**Calculated mean nearest-neighbour distance and surface energy of films with (10-10) faces**

The table gives the mean nearest-neighbour distance and surface energy calculated for 9 films with (10-10) faces. The calculations were performed with UPET 0.3.1 at the PET-OMAD-S level.

```
crystal        crystal structure    film  mean nearest-neighbour distance (Å)  surface energy (J/m²)
LiMg2(10-10)               P-3m1   8.2 Å                               3.0357                   0.60
InP(10-10)              wurtzite  14.6 Å                               2.5167                   0.61
AlAs(10-10)             wurtzite   3.5 Å                               2.3991                   0.64
RhTe2(10-10)           CdI2 type   6.8 Å                               2.5930                   0.65
GaP(10-10)              wurtzite   6.7 Å                               2.2925                   0.75
ZnO(10-10)              wurtzite   8.4 Å                               1.8997                   0.98
GaN(10-10)              wurtzite  11.0 Å                               1.8937                   1.71
Zr2AlN(10-10)           P6_3/mmc   5.6 Å                               2.3140                   1.97
V2N3(10-10)                P-3m1   9.6 Å                               1.6963                   2.35
```

Among the crystals considered, LiMg2(10-10) has the largest mean nearest-neighbour distance, at 3.0357 Å, while the smallest mean nearest-neighbour distance, 1.6963 Å, is obtained for V2N3(10-10). In most cases, the surface energy is lower where the mean nearest-neighbour distance is larger. Contrary to this tendency, Zr2AlN(10-10) has a larger mean nearest-neighbour distance than ZnO(10-10) (2.3140 Å against 1.8997 Å), while its surface energy is higher (1.97 J/m² against 0.98 J/m²). The mean nearest-neighbour distance of ZnO(10-10) and GaN(10-10) is almost the same (1.8997 Å and 1.8937 Å), but their surface energy differs clearly (0.98 J/m² and 1.71 J/m²).